Calculated formation energy, density of states near the Fermi level, mean nearest-neighbour distance and density of crystals that contain mercury

Each of the 7 crystals that contain mercury below is given with its formation energy, density of states near the Fermi level, mean nearest-neighbour distance and density. These were calculated with LDA in the unnamed code.

```
crystal  structure  formation energy (eV/atom)  DOS within 0.2 eV of the Fermi level (states/eV per atom)  mean nearest-neighbour distance (Å)  density (g/cm³)
NiCu2Hg     P4/mmm                      0.0649                                                      0.289                                2.597             12.7
Hg2AsI         R3m                     -0.1681                                                      0.099                                2.639              7.9
Hg3TeS2     I4/mmm                     -0.0983                                                      0.407                                2.645              9.9
ZnHg        P4/mmm                      0.0938                                                      0.266                                2.765             12.4
HgTe      P6_3/mmc                      0.0139                                                      0.511                                2.782              8.4
Al3Hg        P-6m2                      0.0596                                                      0.349                                2.814              6.7
Na2MgHg   P6_3/mmc                     -0.1557                                                      0.483                                2.964              4.6
```

A larger mean nearest-neighbour distance goes with a lower density in most cases here. One exception is ZnHg against Hg2AsI. ZnHg has the larger mean nearest-neighbour distance (2.765 Å against 2.639 Å), but its density is higher: 12.4 g/cm³ against 7.9 g/cm³. The density is highest for NiCu2Hg (12.7 g/cm³) and lowest for Na2MgHg (4.6 g/cm³). LDA usually gives volumes slightly smaller than measured. Densities are then slightly too high.